# Volume per atom and density of crystals of space group I4/mcm

For 17 crystals of space group I4/mcm, the table reports volume per atom and density as obtained from calculations with SevenNet-l3i5. These calculations were carried out in SevenNet 0.13.0. Mean atomic masses are fixed by the composition. They do not depend on the calculations.

```
crystal	volume per atom (Å³)	density (g/cm³)	mean atomic mass (u)
Al2Cu	14.852	4.379	39
NiSi2	12.385	5.133	38
SrZrO3	14.393	5.234	45
YAlO3	10.347	5.261	33
CaRuO3	11.795	5.326	38
Ba3TiO5	18.420	5.407	60
Zr2Al	21.125	5.487	70
AlInO3	10.138	6.218	38
GaInO3	11.179	6.908	47
Zr2Ni	18.533	7.202	80
Co2B	8.706	8.181	43
GePb3O5	15.941	8.961	86
HgPb2	30.239	11.257	205
PdPb2	24.443	11.794	174
Hf2Ge	19.449	12.227	143
Ta2Si	16.267	13.270	130
Re2B	11.603	18.282	128
```

Where the mean atomic mass is higher, the volume per atom is usually larger as well. A counterexample is found in Ta2Si and Zr2Al. With 130 u against 70 u, Ta2Si has the higher mean atomic mass. With 16.267 Å³ against 21.125 Å³, its volume per atom is still smaller than that of Zr2Al. The 3 crystals that contain lead have a mean volume per atom of 23.541 Å³. The remaining crystals average 14.228 Å³.